Calculated volume per atom, band gap and formation energy for crystals that contain yttrium

Calculated volume per atom, band gap and formation energy of 12 crystals that contain yttrium. Method PBEsol, program VASP.

```
crystal     structure  volume per atom (Å³)  band gap (eV)  formation energy (eV/atom)
K2YCuI6         Fm-3m                  38.4           1.79                     −1.2650
Y3GaCu4O8        C2/m                  14.1           1.43                     −2.1243
YCuS2            Pnma                  19.5           0.96                     −1.3859
Y2Sc3In3N8         Pm                  12.5           0.83                     −1.1472
NaY2FeO6          R-3                  11.6           0.76                     −2.4677
YSc3Sb4          R-3m                  25.5           0.00                     −1.0262
YScAl4           Pmma                  18.8           0.00                     −0.5161
Y3Mg2Zn         P-3m1                  24.8           0.00                     −0.1586
SrYIr4C4         F222                  14.1           0.00                      0.1142
Y3InP4          Pm-3m                  21.9           0.00                     −1.1888
Y2BiSb           R-3m                  29.5           0.00                     −1.0797
CeY2H9          P-3m1                   8.7           0.00                     −0.6100
```

Formation energy tends to fall as band gap rises in this table. Against the trend, K2YCuI6 has a larger band gap than NaY2FeO6, 1.79 eV against 0.76 eV, while its formation energy of −1.2650 eV/atom is higher than the −2.4677 eV/atom of NaY2FeO6.